Films with (001) faces: electron affinity and minimum direct gap

Here you will find calculated values of the electron affinity and minimum direct gap for 6 films with (001) faces. The calculations were done with LDA in VASP. All crystal structures in this set come from an earlier relaxation with HSE06.

```
crystal        crystal structure    film  electron affinity (eV)  minimum direct gap (eV)
RhSbS(001)                 P2_13   6.0 Å                   4.766                     0.31
GeN2(001)                   Pa-3   7.0 Å                   4.216                     1.62
Bi2SO2(001)                 Pnnm   7.6 Å                   3.605                     1.69
TlCl(001)              rock salt   9.5 Å                   3.191                     2.63
Sr5TeSe4(001)               I4/m  12.6 Å                   2.763                     2.01
Ca2PN3(001)                 Cmce  11.2 Å                   1.955                     2.49
```

There is a tendency, with some exceptions, for the electron affinity to be smaller in crystals where the minimum direct gap is larger. Compare TlCl(001) with Sr5TeSe4(001). Although TlCl(001) has the larger minimum direct gap (2.63 eV, against 2.01 eV for Sr5TeSe4(001)), its electron affinity of 3.191 eV is larger than the 2.763 eV of Sr5TeSe4(001). The largest electron affinity in the table belongs to RhSbS(001), at 4.766 eV. The smallest belongs to Ca2PN3(001), at 1.955 eV.